Computed density and band gap across crystals of space group I-4m2 that contain boron

The following table gathers 9 crystals of space group I-4m2 that contain boron, together with their density and band gap as calculated at the PBEsol level in VASP.

```
crystal    density (g/cm³)  band gap (eV)
VCoB2                  6.6            0.0
CrMoB2                 7.6            0.0
In2BSbAs2              5.8            0.0
B7As2N5                4.5            0.0
In2BAs2P               5.3            0.0
B8Sb4As3P              5.6            0.7
Al2BAs3                4.1            0.7
AlB2PN2                3.2            0.8
B3AsP2                 3.8            1.0
```

If you plot the band gap against the density, most points follow a falling trend, so a higher density usually means a smaller band gap. You can see an exception in B8Sb4As3P and B7As2N5: B8Sb4As3P has the higher density of the two, 5.6 g/cm³ compared with 4.5 g/cm³, and still its band gap (0.7 eV) is larger than that of B7As2N5 (0.0 eV). The density is highest for CrMoB2, at 7.6 g/cm³, and lowest for AlB2PN2, at 3.2 g/cm³. Grouping the crystals gives the following means for the density: 4.5 g/cm³ for the 4 that contain phosphorus, and 5.7 g/cm³ for the remainder.